Lattice parameter c and density of crystals of the WC type

This table covers 10 crystals of the WC type. Its columns give the lattice parameter c and density. The numbers come from PET-OMAD-S calculations run in UPET 0.3.1.

| crystal | c (Å) | density (g/cm³) |
|---|---|---|
| ZrTi | 4.825 | 5.885 |
| GaP | 3.156 | 4.889 |
| AlCu | 4.036 | 5.687 |
| BP | 2.682 | 3.356 |
| InP | 3.423 | 5.741 |
| AlP | 3.081 | 2.913 |
| SiC | 2.589 | 3.740 |
| TiRh | 4.075 | 8.589 |
| FeRu | 4.016 | 11.104 |
| CuPt | 4.277 | 16.019 |

- A pattern appears when we sort by density. As the density becomes higher, the lattice parameter c mostly becomes larger. Some crystals may break the pattern.
- The trend has exceptions, and SiC and AlP are one example. SiC has a higher density than AlP (3.740 g/cm³ versus 2.913 g/cm³). Still, the lattice parameter c of SiC is smaller (2.589 Å versus 3.081 Å).
- The density is highest for CuPt. Its value is 16.019 g/cm³. The density is lowest for AlP. Its value is 2.913 g/cm³.